This page collects calculated mean nearest-neighbour distance, density and lattice parameter b for 6 crystals of space group Cmcm that contain lead. The calculations used PBE in GPAW 26.7.0. The mean atomic mass is not a calculated result. It follows from the formula.

| crystal | mean nearest-neighbour distance (Å) | mean atomic mass (u) | density (g/cm³) | b (Å) |
|---|---|---|---|---|
| BaPb | 3.435 | 172 | 6.7 | 12.925 |
| SrPb | 3.320 | 147 | 6.6 | 12.393 |
| Ge3Pb | 2.559 | 106 | 6.2 | 12.301 |
| PbBiClO2 | 2.505 | 97 | 7.9 | 12.692 |
| Au2PbP2 | 2.429 | 133 | 10.1 | 11.586 |
| ZrPbH3 | 1.982 | 60 | 7.7 | 11.732 |

On the whole, the lattice parameter b is larger in crystals whose mean nearest-neighbour distance is larger. Compare SrPb (mean nearest-neighbour distance 3.320 Å, lattice parameter b 12.393 Å) with PbBiClO2 (mean nearest-neighbour distance 2.505 Å, lattice parameter b 12.692 Å). Here the crystal with the larger mean nearest-neighbour distance has the smaller lattice parameter b. The lattice parameter b ranges from 11.586 Å for Au2PbP2 to 12.925 Å for BaPb.